The table below gives density and volume per atom for 10 crystals of space group Cmmm, calculated with PBEsol using the unnamed code. The column with the mean atomic mass was not calculated. It is simply worked out from the chemical formula.

```
crystal   density (g/cm³)  volume per atom (Å³)  mean atomic mass (u)
TiAl2                3.62                  15.5                    34
Li2MnBr4             4.04                  22.8                    55
OsCl4                4.36                  25.3                    66
Ge                   6.55                  18.4                    73
ZrC                  6.59                  13.0                    52
TiNb                 6.91                  16.9                    70
LaAl2Ag3             7.29                  19.6                    86
Ta3O7F               8.46                  12.0                    61
AlNi4Bi              9.51                  13.7                    78
MgW                 10.39                  16.6                   104
```

As a rule, the density is higher where the mean atomic mass is higher. This is a tendency, not a strict law. Compare Ge with Ta3O7F. Although Ge has the higher mean atomic mass (73 u, against 61 u), its density of 6.55 g/cm³ is lower than the 8.46 g/cm³ of Ta3O7F.

With a volume per atom of 18.4 Å³ against 12.0 Å³, Ge is less dense than Ta3O7F even though its atoms are heavier on average. Of the crystals listed, MgW has the highest density (10.39 g/cm³) and TiAl2 the lowest (3.62 g/cm³).